Calculated density and lattice parameter a of crystals of space group I-42m that contain antimony

Using Quantum ESPRESSO with PBEsol, we calculated the density and lattice parameter a of 9 crystals of space group I-42m that contain antimony. Here are the numbers. We list the mean atomic mass for reference. It is taken from the formula rather than computed.

```
crystal     mean atomic mass (u)  density (g/cm³)  a (Å)
AlIn3Sb4                  107.31            5.397   6.42
AlGaBi2Sb4                125.21            5.906   6.35
AlGaIn2Sb4                101.67            5.340   6.32
Al3GaSb4                   79.71            4.574   6.14
Al4Sb3As                   68.52            4.145   6.04
Cu3SbSe4                   78.54            5.904   5.62
LiHf2SbO6                  58.17            7.588   5.58
TaSbO4F2                   50.59            5.648   5.58
Cu3SbS4                    55.08            4.848   5.33
```

As a rule of thumb for this table, the larger the lattice parameter a, the higher the mean atomic mass, although the trend is not strict. The trend does not hold for AlIn3Sb4 and AlGaBi2Sb4. The lattice parameter a is 6.42 Å for AlIn3Sb4 and 6.35 Å for AlGaBi2Sb4, while the mean atomic mass is 107.31 u for AlIn3Sb4, which is lower than the 125.21 u of AlGaBi2Sb4. The lattice parameter a is largest for AlIn3Sb4 (6.42 Å) and smallest for Cu3SbS4 (5.33 Å).